# Crystals that contain aluminium: minimum direct gap, maximum zone-centre phonon frequency without LO shift, volume per atom and density

Each of the 6 crystals that contain aluminium in the table was calculated with rSCAN using VASP 6.6.1, and the columns give their minimum direct gap, maximum zone-centre phonon frequency without LO shift, volume per atom and density.

| crystal | structure | minimum direct gap (eV) | max. phonon at Γ, no LO shift (cm⁻¹) | volume per atom (Å³) | density (g/cm³) |
|---|---|---|---|---|---|
| AlN | wurtzite | 5.0 | 746.70 | 10.342 | 3.291 |
| AlAs | wurtzite | 2.3 | 367.92 | 22.855 | 3.702 |
| AlGaAg2O4 | C2/m | 1.7 | 605.50 | 10.866 | 7.191 |
| ScAlN2 | P4/mmm | 1.1 | 655.21 | 10.002 | 4.148 |
| Al4SbAs3 | P-43m | 1.1 | 394.12 | 24.431 | 3.861 |
| Al2SbAs | P-4m2 | 1.0 | 364.63 | 26.063 | 3.992 |

The maximum zone-centre phonon frequency without LO shift and the volume per atom run roughly against each other: a higher maximum zone-centre phonon frequency without LO shift usually comes with a smaller volume per atom. The trend does not hold for AlN and ScAlN2. With 746.70 cm⁻¹, AlN has the higher maximum zone-centre phonon frequency without LO shift (against 655.21 cm⁻¹ for ScAlN2), but its volume per atom is larger: 10.342 Å³ against 10.002 Å³. Of the crystals listed, AlN has the highest maximum zone-centre phonon frequency without LO shift, 746.70 cm⁻¹, and Al2SbAs the lowest, 364.63 cm⁻¹. The mean maximum zone-centre phonon frequency without LO shift is 375.56 cm⁻¹ for the 3 crystals that contain arsenic and 669.14 cm⁻¹ for all other crystals in the table.